Crystals that contain tantalum compared by band gap, effective hole mass and formation energy

The table below lists the band gap, effective hole mass and formation energy of 9 crystals that contain tantalum, calculated with PBE in GPAW. The column for the mean atomic mass is taken from the formula rather than from the calculations.

| crystal | mean atomic mass (u) | band gap (eV) | hole mass (mₑ) | formation energy (eV/atom) |
|---|---|---|---|---|
| Ba2TaBiSe6 (Fm-3m) | 114 | 0.51 | 0.5 | -1.006 |
| Ba3Ta2CdO9 (P-3m1) | 69 | 3.51 | 1.4 | -2.738 |
| TaGaC2 (R3m) | 69 | 0.63 | 1.6 | 0.270 |
| TaNbS5 (Cm) | 62 | 0.59 | 1.0 | -0.703 |
| TaSbO4 (Cmmm) | 61 | 0.98 | 1.4 | -2.010 |
| LuScTa2O8 (P2) | 59 | 4.05 | 2.2 | -3.178 |
| MgHfTa2O8 (C2) | 58 | 3.84 | 2.7 | -2.928 |
| Y2TaNbO8 (Immm) | 48 | 2.34 | 2.4 | -3.091 |
| TaInSi2O8 (I-4m2) | 40 | 3.56 | 2.5 | -2.422 |

- Of all the crystals listed, MgHfTa2O8 comes out with the largest effective hole mass (2.7 mₑ), while Ba2TaBiSe6 has the smallest (0.5 mₑ).
- A larger effective hole mass tends to come with a lower mean atomic mass in this table.
- It does not hold for Ba3Ta2CdO9 and TaNbS5. Here the crystal with the larger effective hole mass, Ba3Ta2CdO9 (1.4 mₑ against 1.0 mₑ), is also the one whose mean atomic mass is higher (69 u against 62 u).
- Splitting the table helps here: 6 crystals contain oxygen, with a mean effective hole mass of 2.1 mₑ, against 1.0 mₑ for the others.